Calculated electron affinity, minimum direct gap and ionisation energy for films with (11-20) faces

The table lists the electron affinity, minimum direct gap and ionisation energy of 9 films with (11-20) faces. All values were calculated with HSE06 in VASP 6.6.1. A relaxation with r2SCAN preceded these calculations.

| crystal | crystal structure | film | electron affinity (eV) | minimum direct gap (eV) | ionisation energy (eV) |
|---|---|---|---|---|---|
| Al2PN(11-20) | R3m | 3.5 Å | 2.8 | 3.822 | 6.5 |
| Ge(11-20) | P6_3/mmc | 10.0 Å, H-capped | 3.1 | 1.982 | 4.8 |
| AlGa3InP5(11-20) | R3m | 3.9 Å | 3.4 | 2.837 | 6.1 |
| Ga2BAs3(11-20) | P3m1 | 3.9 Å | 3.5 | 2.444 | 5.9 |
| Cd2TeS(11-20) | R3m | 6.5 Å | 3.7 | 2.357 | 6.0 |
| TiO2(11-20) | P6_222 | 9.5 Å | 3.7 | 4.522 | 8.3 |
| ZnHg4Te5(11-20) | R3m | 6.8 Å | 3.9 | 1.522 | 5.4 |
| AlGa2SbAs2(11-20) | P3m1 | 10.3 Å | 4.0 | 1.585 | 5.3 |
| InSb(11-20) | wurtzite | 6.9 Å | 4.0 | 1.682 | 5.3 |

In most cases a larger minimum direct gap goes with a higher ionisation energy. This is a tendency, not a law. Compare Ge(11-20) and ZnHg4Te5(11-20). The minimum direct gap of Ge(11-20) is larger: 1.982 eV against 1.522 eV. But its ionisation energy is lower: 4.8 eV against 5.4 eV. The ionisation energy ranges from 4.8 eV for Ge(11-20) to 8.3 eV for TiO2(11-20).